Table of density of states near the Fermi level, surface energy, mean nearest-neighbour distance and band gap for films that contain phosphorus

Calculations with r2SCAN in the unnamed plane-wave code yield the density of states near the Fermi level, surface energy, mean nearest-neighbour distance and band gap of the 13 films that contain phosphorus in the table.

```
crystal         crystal structure    film  DOS within 0.2 eV of the Fermi level (states/eV per atom)  surface energy (J/m²)  mean nearest-neighbour distance (Å)  band gap (eV)
Sr2SnBiP2(110)               P4mm   9.4 Å                                                      0.343                  0.425                                2.682           0.00
Nb4As3P(010)                   Cm   8.5 Å                                                      0.602                  2.519                                2.521           0.00
Ta2AsP(11-20)               P-6m2  10.0 Å                                                      0.317                  2.390                                2.515           0.00
HfP(11-20)               P6_3/mmc   5.4 Å                                                      0.377                  1.841                                2.486           0.00
TaNbAsP(100)                 Imm2   6.7 Å                                                      0.566                  2.491                                2.482           0.00
TaAsP(010)                   C2/m  10.0 Å                                                      0.246                  1.868                                2.445           0.00
WP2(010)                     C2/m   4.7 Å                                                      0.549                  1.941                                2.391           0.00
CaZnNiP2(100)               I-4m2   3.9 Å                                                      0.645                  0.746                                2.363           0.00
VP(10-10)               NiAs type  13.4 Å                                                      0.842                  1.753                                2.351           0.00
LaNi2P2(100)               I4/mmm   7.9 Å                                                      0.693                  1.226                                2.343           0.00
MgCu4P2(001)             P4_2/mnm   7.4 Å                                                      0.359                  0.947                                2.301           0.00
Ta2BP(11-20)                 R-3m  10.0 Å                                                      0.309                  2.558                                2.286           0.00
LaNiBP(100)                P4/nmm   6.0 Å                                                      0.529                  1.276                                2.138           0.00
```

At the extremes of surface energy stand Ta2BP(11-20) with 2.558 J/m² and Sr2SnBiP2(110) with 0.425 J/m². The values of surface energy and density of states near the Fermi level in the table appear unrelated. A mean surface energy of 2.327 J/m² holds for the 4 crystals that contain tantalum, and one of 1.408 J/m² for the others.